Calculated maximum atomic spin moment and gap between filled and empty levels for point defects in crystals that contain carbon

We calculated the maximum atomic spin moment and gap between filled and empty levels of 9 point defects in crystals that contain carbon with PBE, using CP2K, and collected the results in the table below. The calculations were carried out on structures relaxed with r2SCAN.

```json
[
  {"crystal": "SiC", "crystal structure": "wurtzite", "defect": "Fe-doped, cell of 36 atoms", "max. spin moment of an atom (μB)": 3.35, "gap between filled and empty levels (eV)": 0.000},
  {"crystal": "SrC2", "crystal structure": "C2/c", "defect": "C vacancy, cell of 23 atoms", "max. spin moment of an atom (μB)": 1.75, "gap between filled and empty levels (eV)": 0.342},
  {"crystal": "MgGeCS", "crystal structure": "Pmm2", "defect": "Ge vacancy, cell of 31 atoms", "max. spin moment of an atom (μB)": 1.48, "gap between filled and empty levels (eV)": 0.000},
  {"crystal": "Cs2PtC2", "crystal structure": "P-3m1", "defect": "C vacancy, cell of 29 atoms", "max. spin moment of an atom (μB)": 1.21, "gap between filled and empty levels (eV)": 0.531},
  {"crystal": "LiC", "crystal structure": "Immm", "defect": "far pair of B dopants, cell of 32 atoms", "max. spin moment of an atom (μB)": 0.60, "gap between filled and empty levels (eV)": 0.702},
  {"crystal": "Na2MgC2O6", "crystal structure": "R-3", "defect": "Cl-doped, cell of 44 atoms", "max. spin moment of an atom (μB)": 0.58, "gap between filled and empty levels (eV)": 1.749},
  {"crystal": "HfTi2Si3C6", "crystal structure": "P31m", "defect": "16.7% B", "max. spin moment of an atom (μB)": 0.44, "gap between filled and empty levels (eV)": 0.000},
  {"crystal": "TiSiC2", "crystal structure": "R3m", "defect": "B-doped, cell of 28 atoms", "max. spin moment of an atom (μB)": 0.43, "gap between filled and empty levels (eV)": 0.000},
  {"crystal": "Si4SnC5", "crystal structure": "I-4m2", "defect": "C vacancy (site 1 of 3), cell of 49 atoms", "max. spin moment of an atom (μB)": 0.36, "gap between filled and empty levels (eV)": 0.017}
]
```

The values gave no indication of a clear link between the maximum atomic spin moment and the gap between filled and empty levels. Grouping the crystals showed a mean gap between filled and empty levels of 0.004 eV for the 4 that contain silicon, against 0.665 eV for all others.